For 6 films with (0001) faces, the table gives the minimum direct gap and electron affinity as calculated in VASP 6.6.1 at the r2SCAN+rVV10 level. The geometries used here come from earlier relaxations with r2SCAN.

| crystal | crystal structure | film | minimum direct gap (eV) | electron affinity (eV) |
|---|---|---|---|---|
| Ga2O3(0001) | R-3c | 4.5 Å | 2.895 | 3.485 |
| LaOF(0001) | R-3m | 20.1 Å | 4.472 | 1.370 |
| SiO2(0001) | P3_221 | 7.3 Å | 4.323 | 4.492 |
| In2O3(0001) | R-3c | 9.8 Å | 1.891 | 4.678 |
| BeF2(0001) | P3_121 | 8.7 Å | 7.947 | 2.232 |
| Sn3N4(0001) | P6_3/m | 8.6 Å | 0.298 | 5.647 |

- Of all entries, BeF2(0001) has the largest minimum direct gap (7.947 eV) and Sn3N4(0001) the smallest minimum direct gap (0.298 eV).
- Compared pair by pair, the crystal whose minimum direct gap is larger usually has the smaller electron affinity.
- SiO2(0001) and Ga2O3(0001) run counter to this tendency. The minimum direct gap of SiO2(0001) (4.323 eV) exceeds that of Ga2O3(0001) (2.895 eV), whereas the electron affinity of SiO2(0001) (4.492 eV) is larger than that of Ga2O3(0001) (3.485 eV).